Calculations with MACE-MPA-0+D3(BJ) in MACE gave the elastic constant C11 and elastic constant C33 of 11 crystals of space group R3m. The table shows the results.

| crystal | C11 (GPa) | C33 (GPa) |
|---|---|---|
| As4Te3S3 | 52.55 | 45.6 |
| ZnSnTe2 | 55.61 | 44.6 |
| In4TeSe2S | 56.08 | 28.5 |
| InSbTe2Se | 61.47 | 29.6 |
| ScSb3Te4Se2 | 64.87 | 43.6 |
| InSe | 66.15 | 35.9 |
| In5Sb2As3 | 79.64 | 80.4 |
| Ga3B2SbAs4 | 89.55 | 150.0 |
| Al7Sb3As4 | 116.00 | 130.7 |
| Al2SbP | 121.11 | 138.2 |
| WSe2 | 197.70 | 82.7 |

- In this table, the elastic constant C11 of WSe2 is the highest, at 197.70 GPa. That of As4Te3S3 is the lowest, at 52.55 GPa.
- The elastic constant C11 and the elastic constant C33 tend to rise together. A higher elastic constant C11 usually goes with a higher elastic constant C33.
- InSbTe2Se and As4Te3S3 break the pattern. The elastic constant C11 is 61.47 GPa for InSbTe2Se and 52.55 GPa for As4Te3S3. The elastic constant C33 is 29.6 GPa for InSbTe2Se and 45.6 GPa for As4Te3S3, so that of InSbTe2Se is lower.
- WSe2 and Ga3B2SbAs4 are another exception. WSe2 has the higher elastic constant C11, with 197.70 GPa against 89.55 GPa. Yet its elastic constant C33 is lower than that of Ga3B2SbAs4, with 82.7 GPa against 150.0 GPa.
- The 5 crystals that contain tellurium have a mean elastic constant C11 of 58.12 GPa. The others have a mean of 111.69 GPa.

Not all of these crystals may be possible to make. The calculations do not settle this, and some exist only on paper.